Crystals of two elements compared by Poisson's ratio, elastic constant C12, shear modulus and mean nearest-neighbour distance

Here we collect calculated Poisson's ratio, elastic constant C12, shear modulus and mean nearest-neighbour distance for 12 crystals of two elements. The calculations used PBEsol and were run in VASP.

| crystal | Poisson's ratio | C12 (GPa) | shear modulus (GPa) | mean nearest-neighbour distance (Å) |
|---|---|---|---|---|
| Au3Pb (Cu3Au type) | 0.4753 | 105.8 | 6 | 3.0252 |
| Al2Cd (CdI2 type) | 0.3958 | 62.3 | 16 | 2.8652 |
| SrIr2 (cubic Laves) | 0.3434 | 135.1 | 59 | 2.8595 |
| Li3Al2 (R-3m) | 0.1522 | 14.5 | 36 | 2.7146 |
| Li3Pd (I4/mmm) | 0.3743 | 21.2 | 11 | 2.6665 |
| Al3W2 (I4/mmm) | 0.3242 | 165.7 | 65 | 2.6470 |
| Ir2Sb (antifluorite) | 0.3588 | 169.8 | 69 | 2.5999 |
| Ni7Au (Fm-3m) | 0.3183 | 180.2 | 89 | 2.5176 |
| Si5Sn3 (P-4m2) | 0.2477 | 28.6 | 41 | 2.5144 |
| WSe3 (P6/mmm) | 0.2830 | 31.8 | 31 | 2.4506 |
| ZrO2 (rutile) | 0.3044 | 183.1 | 95 | 2.0982 |
| CrB3 (R-3m) | 0.2277 | 163.3 | 177 | 1.8254 |

The shear modulus and the mean nearest-neighbour distance tend to move in opposite directions here: a higher shear modulus usually comes with a smaller mean nearest-neighbour distance. Compare Al3W2 with WSe3. Although Al3W2 has the higher shear modulus (65 GPa versus 31 GPa), its mean nearest-neighbour distance of 2.6470 Å is larger than the 2.4506 Å of WSe3. Looking at the mean nearest-neighbour distance column, the largest value is 3.0252 Å for Au3Pb and the smallest is 1.8254 Å for CrB3.